### Phonon-limited resistivity at 300 K, mean nearest-neighbour distance and basal-plane Drude plasma energy in a set of crystals that contain ruthenium

The table below lists the phonon-limited resistivity at 300 K, mean nearest-neighbour distance and basal-plane Drude plasma energy of 9 crystals that contain ruthenium, all calculated with r2SCAN in the unnamed code.

| crystal | resistivity from phonons at 300 K (μΩ cm) | mean nearest-neighbour distance (Å) | basal-plane Drude plasma energy (eV) |
|---|---|---|---|
| Ru3Si2 (P-3m1) | 28.0 | 2.421 | 6.6 |
| PtRu (WC type) | 22.8 | 2.709 | 6.9 |
| PtRu5 (P-6m2) | 11.0 | 2.623 | 7.9 |
| ZrRu2Si2 (I4/mmm) | 20.5 | 2.492 | 4.5 |
| IrRu (WC type) | 8.7 | 2.670 | 8.3 |
| Al2CoRu (P4/mmm) | 6.8 | 2.510 | 5.7 |
| IrRu (R-3m) | 6.6 | 2.695 | 10.2 |
| AlRu5 (P-62m) | 66.5 | 2.659 | 4.4 |
| IrRu (P4/nmm) | 8.0 | 2.683 | 9.9 |

The highest phonon-limited resistivity at 300 K in the table belongs to AlRu5, at 66.5 μΩ cm, and the lowest to IrRu (R-3m), at 6.6 μΩ cm. As a rule, though not a strict one, the crystals with a higher phonon-limited resistivity at 300 K are those with a lower basal-plane Drude plasma energy. PtRu5 does not fit this tendency: its phonon-limited resistivity at 300 K is higher than that of Al2CoRu (11.0 μΩ cm against 6.8 μΩ cm), yet its basal-plane Drude plasma energy is higher (7.9 eV against 5.7 eV). Among the crystals, 3 contain iridium. Their mean phonon-limited resistivity at 300 K is 7.8 μΩ cm, whereas that of the others is 25.9 μΩ cm.